# Formation energy, effective electron mass and band gap in a set of crystals of three elements

For 8 crystals of three elements, the formation energy, effective electron mass and band gap were calculated with r2SCAN+rVV10 using VASP 6.6.1, and the results are collected in the table below.

```
crystal,structure,formation energy (eV/atom),electron mass (mₑ),band gap (eV)
PtSnS4,P2/m,-0.56,0.51,1.20
Sc2GeTe4,I-4m2,-0.94,0.44,0.45
AlB2N3,Fmm2,-1.24,0.64,3.38
Hf3SeS5,P3m1,-1.83,0.60,0.91
HfPI,P3m1,-1.03,0.74,1.97
GeSn3O4,P4mm,-1.37,0.25,0.41
TaCoSi,half-Heusler,-0.62,1.48,1.44
Sn8Te5S3,Cm,-0.35,0.18,0.63
```

The band gap and the effective electron mass broadly rise together: entries whose band gap is larger mostly have an effective electron mass that is larger too. One departure from the trend involves AlB2N3 and TaCoSi. The band gap is 3.38 eV for AlB2N3 and 1.44 eV for TaCoSi, whereas the effective electron mass is 0.64 mₑ and 1.48 mₑ respectively, so the effective electron mass of AlB2N3 is smaller despite its larger band gap. Of the crystals listed, AlB2N3 has the largest band gap, at 3.38 eV, and GeSn3O4 the smallest band gap, at 0.41 eV.